Calculated band gap and effective hole mass of crystals that contain arsenic

The following table gives calculated values for the band gap and effective hole mass of 6 crystals that contain arsenic. The calculations were carried out in Quantum ESPRESSO with LDA. These calculations start from crystal structures that had been relaxed with PBEsol. The mean atomic mass given in the table is not a result of the calculations. It follows directly from the chemical formula.

\begin{tabular}{lrrrr}
\hline
crystal & structure & mean atomic mass (u) & band gap (eV) & hole mass (mₑ) \\
\hline
AlGa2InAs4 & Pm & 73 & 0.3 & 0.06 \\
Al2SbAs & F-43m & 63 & 0.4 & 0.17 \\
Al5InAs6 & P3m1 & 58 & 0.9 & 0.22 \\
B6SbAsP4 & C222 & 32 & 0.7 & 0.27 \\
Al4AsP3 & P-4m2 & 34 & 1.3 & 0.32 \\
Ca2AsI & R-3m & 70 & 1.3 & 0.53 \\
\hline
\end{tabular}

When we compare band gap and effective hole mass, we find that the two tend to rise together: a larger band gap mostly goes with a larger effective hole mass. The trend does not hold for Al5InAs6 and B6SbAsP4. Although the band gap of Al5InAs6 is larger (0.9 eV compared with 0.7 eV), its effective hole mass of 0.22 mₑ is smaller than the 0.27 mₑ of B6SbAsP4.

Measured band gaps are usually larger than those calculated with LDA.